Fermi velocity and density of states near the Fermi level across crystals of three elements

The table lists the Fermi velocity and density of states near the Fermi level of 6 crystals of three elements, calculated with vdW-DF-cx in Quantum ESPRESSO 7.5. Before these calculations, the crystal structures were relaxed with PBEsol. The mean atomic mass column is taken from the formulas rather than computed.

\begin{tabular}{lrrrr}
\hline
crystal & structure & mean atomic mass (u) & mean Fermi velocity (×10⁵ m/s) & DOS within 0.2 eV of the Fermi level (states/eV per atom) \\
\hline
TiVSi2 & Immm & 39 & 4.140 & 0.63 \\
NbVSi2 & Immm & 50 & 5.363 & 0.62 \\
AlNiCu2 & R-3m & 53 & 4.390 & 0.60 \\
ZrVSi2 & Immm & 50 & 4.703 & 0.56 \\
Ti2SiGe & C2/m & 49 & 3.408 & 0.52 \\
TaNbC2 & P4/mmm & 74 & 8.619 & 0.33 \\
\hline
\end{tabular}

Of all entries, TaNbC2 has the highest Fermi velocity, at 8.619 ×10⁵ m/s, and Ti2SiGe the lowest, at 3.408 ×10⁵ m/s. Looking across the table, Fermi velocity and mean atomic mass mostly move together, a higher Fermi velocity usually meaning a higher mean atomic mass. NbVSi2 runs against this trend: its Fermi velocity is higher than that of AlNiCu2 (5.363 ×10⁵ m/s against 4.390 ×10⁵ m/s), yet its mean atomic mass, at 50 u, is lower than the 53 u of AlNiCu2.